The volume per atom and formation energy given below for 8 crystals that contain tin come from calculations with PET-OMat-S in UPET. The mean atomic mass is not a result of the calculations but follows directly from the formula.

| crystal | structure | mean atomic mass (u) | volume per atom (Å³) | formation energy (eV/atom) |
|---|---|---|---|---|
| CdSn2Pb3Te3Se3 | Amm2 | 133 | 31.03 | −0.4027 |
| InSnTe2 | P4/mmm | 122 | 32.11 | −0.3022 |
| Cd2SnTeSe2 | Imm2 | 105 | 26.70 | −0.3981 |
| CoNi2Sn6 | I4/mmm | 99 | 20.33 | −0.1435 |
| W5Si9Sn | Fmm2 | 86 | 14.32 | −0.1762 |
| SnSeS | Imma | 77 | 26.04 | −0.3602 |
| GaNi6SnP | P-6 | 64 | 12.53 | −0.3402 |
| SiSnC2 | P-4m2 | 43 | 13.18 | 0.3489 |

There is a general tendency for the volume per atom to be larger where the mean atomic mass is higher. CdSn2Pb3Te3Se3 and InSnTe2 run against this tendency. Although the mean atomic mass of CdSn2Pb3Te3Se3 is higher, 133 u as against 122 u, its volume per atom (31.03 Å³) is smaller than that of InSnTe2 (32.11 Å³). Taken as a group, the 3 crystals that contain tellurium average 29.95 Å³ in volume per atom, against 17.28 Å³ for all other entries.

Calculations of this kind do not show whether all of these crystals can be made, and some of them exist only on paper.